Each row is one of 9 films that contain tantalum. The columns give the density of states near the Fermi level and mean nearest-neighbour distance. These are calculated values, obtained with LDA in VASP 6.6.1.

```
crystal	crystal structure	film	DOS within 0.2 eV of the Fermi level (states/eV per atom)	mean nearest-neighbour distance (Å)
TaC(110)	zinc blende	10.1 Å	0.44	2.028
TaNbAsP(100)	Imm2	8.3 Å	0.67	2.471
TaV2W3(010)	Cmmm	8.9 Å	0.83	2.617
TaAl2Ni(100)	I-4m2	7.5 Å	0.78	2.489
TaVC2(10-10)	R-3m	4.4 Å	0.74	2.006
Ta3W2N5(11-20)	–	7 Å, W at the surface	0.48	2.109
Ta2VCN2(010)	Amm2	4.5 Å	0.82	1.904
Ta2NbCN2(010)	Amm2	13.7 Å	0.42	2.053
Hf7Ta2C9(110)	–	14 Å, Ta at the surface	0.32	2.227
```

Knowing the density of states near the Fermi level of a crystal here does not help predict its mean nearest-neighbour distance.